The table lists the density, volume per atom and minimum direct gap of 10 crystals that contain indium, calculated with r2SCAN+D3(BJ)+SOC in the unnamed code. The mean atomic mass is not a result of the calculations. It follows directly from the chemical formula.

| crystal | structure | density (g/cm³) | volume per atom (Å³) | minimum direct gap (eV) | mean atomic mass (u) |
|---|---|---|---|---|---|
| InAlN2 | Pmn2_1 | 5.588 | 12.6 | 1.5 | 42 |
| Cs2InAgF6 | Fm-3m | 5.458 | 18.3 | 2.7 | 60 |
| AlInCu2SeS3 | P1 | 4.566 | 20.2 | 1.1 | 56 |
| AlInP2 | Pmn2_1 | 3.734 | 22.7 | 1.9 | 51 |
| GaIn3P4 | Cm | 4.661 | 24.0 | 1.2 | 67 |
| InP | R-3m | 4.743 | 25.5 | 0.9 | 73 |
| Cs2InAgCl6 | Fm-3m | 4.083 | 28.5 | 1.6 | 70 |
| In4TeSeS2 | P3m1 | 5.158 | 29.4 | 0.3 | 91 |
| InAlSb2 | Pmn2_1 | 5.058 | 31.6 | 0.7 | 96 |
| Cs2InAgBr6 | Fm-3m | 4.842 | 33.2 | 0.7 | 97 |

The mean atomic mass mostly runs against the minimum direct gap: crystals with a larger minimum direct gap generally show a lower mean atomic mass. The trend does not hold for Cs2InAgF6 and InAlN2. Although Cs2InAgF6 has the larger minimum direct gap, 2.7 eV compared with 1.5 eV, its mean atomic mass of 60 u is higher than that of InAlN2, 42 u.

These results do not tell us whether each crystal can actually be made. Some of them are known only from calculations.